# Calculated change in volume per atom and distance to the site's neighbours for mercury-doped crystals that contain oxygen

This entry collects change in volume per atom and distance to the site's neighbours of 6 mercury-doped crystals that contain oxygen. We calculated everything with SevenNet-l3i5, using SevenNet 0.13.0.

| crystal | crystal structure | defect | change in volume (%) | mean distance to neighbours (Å) |
|---|---|---|---|---|
| ZnAg2SiO4 | Pc | Hg-doped, cell of 32 atoms | 2.323 | 2.269 |
| NaTeHO4 | P2_1/c | Hg-doped, cell of 28 atoms | −3.157 | 2.463 |
| Ga4CdO7 | C2/c | Hg-doped, cell of 24 atoms | 3.843 | 2.177 |
| Li2ZrTeO6 | R3 | Hg-doped, cell of 40 atoms | 3.974 | 2.233 |
| GaInO3 | P6_3/mmc | Hg-doped, cell of 40 atoms | 0.987 | 2.322 |
| InGaZnO4 | R3m | Hg-doped, cell of 28 atoms | 3.969 | 2.191 |

The distance to the site's neighbours of Hg-doped NaTeHO4 is largest in the table at 2.463 Å, while that of Hg-doped Ga4CdO7 is smallest at 2.177 Å. There is a general tendency for a larger distance to the site's neighbours to come with a smaller change in volume per atom. Not every pair follows it. For Hg-doped Li2ZrTeO6 the distance to the site's neighbours is 2.233 Å and for Hg-doped Ga4CdO7 it is 2.177 Å, but the change in volume per atom of Hg-doped Li2ZrTeO6 (3.974 %) is larger than that of Hg-doped Ga4CdO7 (3.843 %). On average, the distance to the site's neighbours is 2.230 Å for the 3 crystals that contain gallium and 2.322 Å for the others.